### Point defects in crystals that contain zinc: maximum shift of a host atom and outward shift of the neighbours

In this example, 11 point defects in crystals that contain zinc are compared. Their maximum shift of a host atom and outward shift of the neighbours were calculated with SevenNet-l3i5, using SevenNet 0.13.0.

| crystal | crystal structure | defect | max. shift of a host atom (Å) | mean outward shift of neighbours (Å) |
|---|---|---|---|---|
| Zn3Te2Se | I-4m2 | Se vacancy, cell of 29 atoms | 0.968 | 0.069 |
| Zn4SeS3 | P3m1 | S vacancy (site 2 of 3), cell of 31 atoms | 0.951 | -0.225 |
| YZn3P3 | P6_3/mmc | Zn vacancy (4-fold site), cell of 41 atoms | 0.497 | 0.008 |
| MgZn5O6 | Cm | O vacancy (site 5 of 6), cell of 35 atoms | 0.257 | -0.162 |
| MgZnCd2O4 | Pm | Zn-on-Cd antisite (site 1 of 2), cell of 32 atoms | 0.213 | -0.182 |
| Zn2BeCdS4 | P3m1 | Zn-on-Cd antisite, cell of 32 atoms | 0.201 | -0.141 |
| Mg2ZnCdO4 | P4mm | Mg-on-Cd antisite, cell of 32 atoms | 0.150 | -0.121 |
| MgZnO2 | P4/mmm | Zn vacancy, cell of 31 atoms | 0.131 | 0.124 |
| ZnS | I-4m2 | Zn vacancy, −1.2% biaxial strain in the (001) plane, cell of 31 atoms | 0.120 | -0.118 |
| Zn3Pd | P-6m2 | Zn vacancy (next to 3 Pd and 9 Zn), cell of 35 atoms | 0.096 | -0.057 |
| ZnAg3 | Cmmm | Zn-on-Ag antisite (next to 10 Ag and 2 Zn), cell of 32 atoms | 0.048 | -0.028 |

For the Se vacancy in Zn3Te2Se, the maximum shift of a host atom is largest in the table, at 0.968 Å. For the Zn-on-Ag antisite in ZnAg3, it is smallest, at 0.048 Å. No clear relation between outward shift of the neighbours and maximum shift of a host atom can be seen in this table.